This table contains 8 crystals that contain lanthanum with their volume per atom and density, calculated with PBE+D3(BJ) in CP2K 2026.2. Unlike the other columns, mean atomic mass does not come from the calculations but from the formula.

```
crystal,volume per atom (Å³),mean atomic mass (u),density (g/cm³)
LaAl2Ga2 (P-3m1),22.40,66.46,4.93
NaLaBiI (P4/mmm),34.81,124.44,5.94
LaAlO3 (R-3c),10.96,42.78,6.48
LaAlO3 (cubic perovskite),10.90,42.78,6.52
LaBiSe2O (P4/nmm),24.97,104.37,6.94
LaSn2 (Cmce),29.45,125.44,7.07
LaSn2 (Cmmm),28.83,125.44,7.22
LaAl2Pb2 (P-3m1),27.83,121.45,7.25
```

Of all entries, NaLaBiI has the largest volume per atom, at 34.81 Å³, and LaAlO3 (cubic perovskite) the smallest, at 10.90 Å³. The data show a general tendency for volume per atom to increase as mean atomic mass increases. The tendency does not hold for LaSn2 (Cmmm) compared with NaLaBiI. Although LaSn2 (Cmmm) has the higher mean atomic mass (125.44 u, against 124.44 u for NaLaBiI), its volume per atom of 28.83 Å³ is smaller than the 34.81 Å³ of NaLaBiI.